### Minimum optical phonon frequency and volume per atom of crystals that contain cerium

We worked through 6 crystals that contain cerium in UPET 0.3.1, computing the minimum optical phonon frequency and volume per atom of each with PET-OMat-S, and the results went into the table below.

| crystal | structure | min. optical phonon at Γ (cm⁻¹) | volume per atom (Å³) |
|---|---|---|---|
| CeB3C3 | R3m | -100.37 | 9.7 |
| CeCrRu | Imma | -91.64 | 17.2 |
| BaCeNCl3 | Ima2 | -48.77 | 26.3 |
| Ce4CdCu2Au | Pmmm | 28.69 | 22.5 |
| LiCe2ZnIn2 | P-6m2 | 53.15 | 23.7 |
| Ce3Sn | Cu3Au type | 80.91 | 27.6 |

As a tendency rather than a strict rule, the crystals with the higher minimum optical phonon frequencies also had the larger volumes per atom. One exception was Ce4CdCu2Au against BaCeNCl3. Ce4CdCu2Au had the higher minimum optical phonon frequency (28.69 cm⁻¹ against -48.77 cm⁻¹), yet its volume per atom was smaller, 22.5 Å³ against 26.3 Å³. For volume per atom, the range ran from 9.7 Å³ for CeB3C3 up to 27.6 Å³ for Ce3Sn.

In the table we put up, a negative frequency stood for an imaginary one, and that meant the structure was not stable in this form.